## Computed minimum optical phonon frequency, volume per atom and density of selected crystals of space group I4/mmm

Below are the minimum optical phonon frequency, volume per atom and density of 13 crystals of space group I4/mmm. None of these values is measured: each was calculated with PET-OMAD-S, using UPET.

| crystal | min. optical phonon at Γ (cm⁻¹) | volume per atom (Å³) | density (g/cm³) |
|---|---|---|---|
| CaC2 | 222.12 | 15.416 | 2.301 |
| Na4AsBr | 43.21 | 28.220 | 2.420 |
| Al2Ga | 82.00 | 16.458 | 4.160 |
| ZrSi2 | 183.24 | 16.125 | 5.060 |
| Sr2HgH6 | -292.08 | 12.364 | 5.699 |
| Sr2HfO4 | 41.55 | 14.952 | 6.627 |
| ZrV2N3 | 76.85 | 9.792 | 6.646 |
| Ti3Nb2N5 | 106.88 | 9.824 | 6.752 |
| Y2BiO2 | 59.28 | 19.631 | 7.085 |
| AlTc2 | 260.96 | 13.758 | 8.964 |
| BaCaPd4Bi4 | -41.81 | 25.412 | 9.403 |
| CdAg2 | 125.24 | 17.622 | 10.307 |
| Ta4VC5 | 79.38 | 10.596 | 13.082 |

For this set of crystals, the minimum optical phonon frequency neither rises nor falls consistently with the volume per atom. The minimum optical phonon frequency ranges from -292.08 cm⁻¹ for Sr2HgH6 to 260.96 cm⁻¹ for AlTc2. Look down the phonon frequencies in the table above. A negative number there stands for an imaginary frequency, and this tells us that the structure is unstable in this form.